Formation energy and band gap of crystals that contain fluorine from calculation

For this numerical experiment the formation energy and band gap of 9 crystals that contain fluorine were calculated with r2SCAN+rVV10, using the unnamed plane-wave code, and the results are collected in the following table.

```
crystal                formation energy (eV/atom)  band gap (eV)
CaF2 (fluorite)                            -4.290          7.972
Cs2SiF6 (Fm-3m)                            -3.476          8.143
Cs3AlF6 (Fm-3m)                            -3.467          7.472
TiCoF6 (P4/mmm)                            -3.087          0.000
BaCoF6 (R-3m)                              -2.848          0.829
Sr2Ti2As2OF2 (I4/mmm)                      -2.668          0.000
In2FeF4 (I4/mmm)                           -1.933          0.000
NiAuF6 (P3)                                -1.504          0.000
Ta2PdP3F3 (Cm)                             -1.286          0.345
```

The band gap and the formation energy broadly move in opposite directions, so that crystals whose band gap is larger usually have a lower formation energy. Not all crystals follow the trend, as Ta2PdP3F3 and TiCoF6 show. The band gap is larger for Ta2PdP3F3 (0.345 eV versus 0.000 eV), but the formation energy of Ta2PdP3F3, -1.286 eV/atom, is higher than that of TiCoF6, -3.087 eV/atom.